## Crystals with the rock-salt structure and their volumes per atom

Here we collect the volumes per atom of 12 crystals with the rock-salt structure. The values come from calculations with PBEsol+D4, run in the unnamed code. The column for mean atomic mass does not come from the calculations. It is taken from the formula.

```
crystal,mean atomic mass (u),volume per atom (Å³)
LiCl,21.20,15.9
CdO,64.20,12.7
PbS,119.63,25.1
SnTe,123.16,30.2
YSb,105.33,28.1
PbTe,167.40,32.6
PbSe,143.09,27.8
InTe,121.21,28.6
NaCl,29.22,21.6
MgS,28.18,17.1
TaN,97.48,10.4
HgS,116.33,19.8
```

Of all crystals here, PbTe has the largest volume per atom, with 32.6 Å³. At the other end is TaN, with 10.4 Å³. There is a trend between the mean atomic mass and the volume per atom. Crystals with a higher mean atomic mass mostly show a larger volume per atom.

TaN and MgS go against this trend. TaN has the higher mean atomic mass of the two, 97.48 u against 28.18 u. Yet its volume per atom is smaller: 10.4 Å³ against 17.1 Å³. Along PbS 25.1 Å³, PbSe 27.8 Å³, PbTe 32.6 Å³, only one element is replaced, each time by the next one down its group. Each step raises the volume per atom. The 3 crystals that contain tellurium have a mean volume per atom of 30.5 Å³. The others have a mean of 19.8 Å³.